Each row gives elastic constant C13, maximum zone-centre phonon frequency without LO shift and Young's modulus for one of 14 crystals that contain barium. The numbers were calculated with PET-OMat-S, using UPET.

```
crystal      structure  C13 (GPa)  max. phonon at Γ, no LO shift (cm⁻¹)  Young's modulus (GPa)
Ba2NaLiBi2       P-62m       16.1                                248.51                   30.0
Ba2Ca3As2O2     I4/mmm       18.2                                349.95                   66.1
BaSrSi4          P-3m1       24.1                                401.71                   87.6
Ba2CeCrS6       P4/mmm       24.7                                358.95                   57.9
BaMoS3        P6_3/mmc       26.3                                355.09                   45.3
Ba2MgHgO4       P4/mmm       27.0                                606.65                   54.3
BaHfPCl            R3m       28.1                                328.33                   50.1
Ba2AgAuP2        P-6m2       31.7                                202.75                   78.7
BaGa2B2         I4/mmm       41.9                                400.95                  100.2
Ba2Pd4As3P        P4mm       42.3                                268.98                   67.5
BaCoCuAs2        I-4m2       47.0                                227.20                   71.9
BaCoNiAs2        I-4m2       52.1                                246.83                   72.1
Ba2TaSbO6       P4/mmm       65.9                                628.77                  156.5
BaSrTa2O6       P4/mmm       93.3                                642.86                  195.6
```

Where the elastic constant C13 is higher, the Young's modulus is usually higher too. BaHfPCl and BaSrSi4 go against this tendency. BaHfPCl has the higher elastic constant C13 (28.1 GPa against 24.1 GPa), but its Young's modulus is lower (50.1 GPa against 87.6 GPa). BaMoS3 and Ba2Ca3As2O2 are another exception. BaMoS3 has the higher elastic constant C13, with 26.3 GPa against 18.2 GPa. Yet its Young's modulus is lower, with 45.3 GPa against 66.1 GPa. Of all entries, BaSrTa2O6 has the highest elastic constant C13, 93.3 GPa. Ba2NaLiBi2 has the lowest one, 16.1 GPa.